### The effective electron mass, formation energy and volume per atom of crystals that contain silver

Using GPAW 26.7.0 with PBE, the effective electron mass, formation energy and volume per atom were calculated for 6 crystals that contain silver, and the results are gathered in the table. The mean atomic mass is not a calculated result but follows directly from the chemical formula.

| crystal | electron mass (mₑ) | formation energy (eV/atom) | volume per atom (Å³) | mean atomic mass (u) |
|---|---|---|---|---|
| MgAgF3 (cubic perovskite) | 0.450 | -2.4630 | 12.67 | 38 |
| ScAgF4 (R-3m) | 0.660 | -2.8718 | 13.66 | 38 |
| Na3Ag2Cl5 (C2/m) | 0.376 | -1.2887 | 22.56 | 46 |
| Ag2GeS3 (Cmc2_1) | 0.107 | -0.2317 | 23.00 | 64 |
| NaAgGeS3 (P2_1) | 0.277 | -0.5380 | 24.48 | 50 |
| Cs5AgSe2S (Cm) | 0.329 | -0.8577 | 45.99 | 107 |

If we arrange the table by formation energy, the effective electron mass values come out in exactly the reverse sequence.